# Crystals of two elements: Young's modulus, density and transverse speed of sound

Using rigid-ion Morse as implemented in LAMMPS, the Young's modulus, density and transverse speed of sound were computed for 9 crystals of two elements. The table summarizes these values.

| crystal | structure | Young's modulus (GPa) | density (g/cm³) | transverse speed of sound (km/s) |
|---|---|---|---|---|
| SrO | zinc blende | 15.3 | 3.71 | 1.2 |
| SrO | P6_3/mmc | 37.8 | 4.10 | 1.8 |
| TiO2 | P3_121 | 50.0 | 2.30 | 2.8 |
| TiO2 | P3_221 | 50.2 | 2.30 | 2.8 |
| SiO2 | P6_222 | 58.1 | 2.40 | 2.9 |
| TiO2 | Fd-3m | 68.8 | 1.90 | 3.6 |
| SnO2 | Pbca | 244.5 | 6.71 | 3.8 |
| NiO | R-3m | 289.8 | 6.75 | 4.1 |
| ZrO2 | P2_1/c | 301.6 | 5.78 | 4.6 |

The Young's modulus ranges from 15.3 GPa for SrO (zinc blende) to 301.6 GPa for ZrO2. The transverse speed of sound and the Young's modulus tend to rise together: most crystals with a higher transverse speed of sound also have a higher Young's modulus. The 3 crystals that contain titanium have a mean Young's modulus of 56.3 GPa, compared with 157.8 GPa for the others.